Computed substitution energy and distance to the site's neighbours of zirconium-doped crystals

This memo reports substitution energy and distance to the site's neighbours for 11 zirconium-doped crystals. All values come from PET-OMat-S calculations in UPET 0.3.1.

| crystal | crystal structure | defect | substitution energy (eV) | mean distance to neighbours (Å) |
|---|---|---|---|---|
| GdYSb2 | R-3m | Zr-doped, cell of 28 atoms | 1.171 | 3.00 |
| Ga2In3N5 | Cm | Zr-doped, cell of 30 atoms | -3.180 | 2.09 |
| Ti | P6/mmm | Zr-doped, cell of 36 atoms | 0.242 | 3.02 |
| W | bcc | Zr-doped, cell of 32 atoms | 0.031 | 2.81 |
| HfCoSi | half-Heusler | Zr-doped, cell of 24 atoms | -0.019 | 2.52 |
| Ni | fcc | Zr-doped, cell of 27 atoms | -0.986 | 2.55 |
| YSc2N3 | P-3m1 | Zr-doped, cell of 24 atoms | -0.398 | 2.27 |
| LaY3Se4 | Pm-3m | Zr-doped, cell of 32 atoms | 1.616 | 2.80 |
| Sr5Mg | R32 | Zr-doped, cell of 24 atoms | 1.943 | 3.79 |
| Au5Sn | R32 | Zr-doped, cell of 24 atoms | -1.626 | 2.94 |
| Cu2ZnSnS4 | I-42m | Zr-doped, cell of 32 atoms | -0.748 | 2.43 |

Zr-doped Sr5Mg has the largest distance to the site's neighbours in the table, at 3.79 Å, and Zr-doped Ga2In3N5 the smallest, at 2.09 Å. A higher substitution energy usually goes with a larger distance to the site's neighbours in this set. Zr-doped HfCoSi and Zr-doped Au5Sn go the other way. Zr-doped HfCoSi has the higher substitution energy, -0.019 eV against -1.626 eV, and still its distance to the site's neighbours is smaller, 2.52 Å against 2.94 Å. Each defect is neutral, and its energy counts atoms as exchanged with the pure elements.